**Maximum gap near the Fermi level and distance to the site's neighbours of point defects in crystals that contain boron**

Listed below are 13 point defects in crystals that contain boron together with their maximum gap near the Fermi level and distance to the site's neighbours, each obtained from an r2SCAN calculation in the unnamed plane-wave code.

| crystal | crystal structure | defect | max. gap near the Fermi level (eV) | mean distance to neighbours (Å) |
|---|---|---|---|---|
| KZn2BBr2O3 | R32 | S-doped, cell of 36 atoms | 3.967 | 1.8631 |
| Ba3BPO3 | P6_3/mmc | Si-doped, cell of 48 atoms | 1.374 | 3.4888 |
| BSb | zinc blende | Be-doped, cell of 32 atoms | 0.770 | 2.3396 |
| LiGeBO4 | I-4 | Mg-doped, −1.2% biaxial strain in the (001) plane, cell of 56 atoms | 5.220 | 1.9760 |
| BAs | zinc blende | Si-doped, cell of 54 atoms | 1.308 | 2.2721 |
| Mg3BN3 | P6_3/mmc | As-doped, cell of 56 atoms | 0.661 | 2.3743 |
| BSbO4 | I4_1/amd | 12.5% Mo | 1.724 | 2.0626 |
| LiSiBO4 | I-4 | Sn-doped, cell of 35 atoms | 3.488 | 2.0534 |
| InB3Sb2P2 | R3m | Mg-doped, cell of 32 atoms | 0.266 | 2.3953 |
| AgBC4N4 | P-43m | Zn-doped, cell of 40 atoms | 4.367 | 1.9875 |
| B3BiO6 | C2 | Sn-doped, cell of 40 atoms | 1.852 | 2.0094 |
| CuBS2 | I-42d | 10% Zn | 1.849 | 2.3089 |
| Sr3BPO3 | P6_3/mmc | 12.5% S | 2.373 | 3.3229 |

There is a general tendency for the maximum gap near the Fermi level to be smaller where the distance to the site's neighbours is larger, although the pattern is not strict. Sr3BPO3 with 12.5% S and Si-doped BAs illustrate an exception: the distance to the site's neighbours of Sr3BPO3 with 12.5% S (3.3229 Å) is larger than that of Si-doped BAs (2.2721 Å), but the maximum gap near the Fermi level of Sr3BPO3 with 12.5% S (2.373 eV) is larger than that of Si-doped BAs (1.308 eV). In terms of maximum gap near the Fermi level, Mg-doped LiGeBO4 (5.220 eV) and Mg-doped InB3Sb2P2 (0.266 eV) mark the two ends of the range.